The table below gives the band gap, density, formation energy and mean nearest-neighbour distance of 9 crystals that contain aluminium, calculated with revTPSS in VASP.

| crystal | structure | band gap (eV) | density (g/cm³) | formation energy (eV/atom) | mean nearest-neighbour distance (Å) |
|---|---|---|---|---|---|
| AlW | Cmmm | 0.00 | 11.572 | 0.02 | 2.681 |
| TaAl12 | Im-3 | 0.00 | 3.820 | −0.04 | 2.755 |
| Al2SbAs | R3m | 0.66 | 3.980 | −0.23 | 2.521 |
| AlGa4As5 | I-4 | 0.96 | 4.941 | −0.34 | 2.456 |
| Al3In2As3P2 | Imm2 | 1.41 | 4.134 | −0.35 | 2.462 |
| AlGaNi2 | P4/mmm | 0.00 | 7.584 | −0.57 | 2.478 |
| AlB2PN2 | I-4m2 | 1.00 | 3.170 | −0.58 | 1.775 |
| ScAlGa2N4 | P-42m | 2.35 | 4.617 | −0.93 | 1.948 |
| AlBiO3 | R3m | 2.40 | 8.529 | −2.20 | 1.953 |

As a rule, though not without exceptions, the crystals with a larger band gap are those with a lower formation energy. One departure from the trend involves Al2SbAs and AlGaNi2. The band gap is 0.66 eV for Al2SbAs and 0.00 eV for AlGaNi2, whereas the formation energy is −0.23 eV/atom and −0.57 eV/atom respectively, so the formation energy of Al2SbAs is higher despite its larger band gap.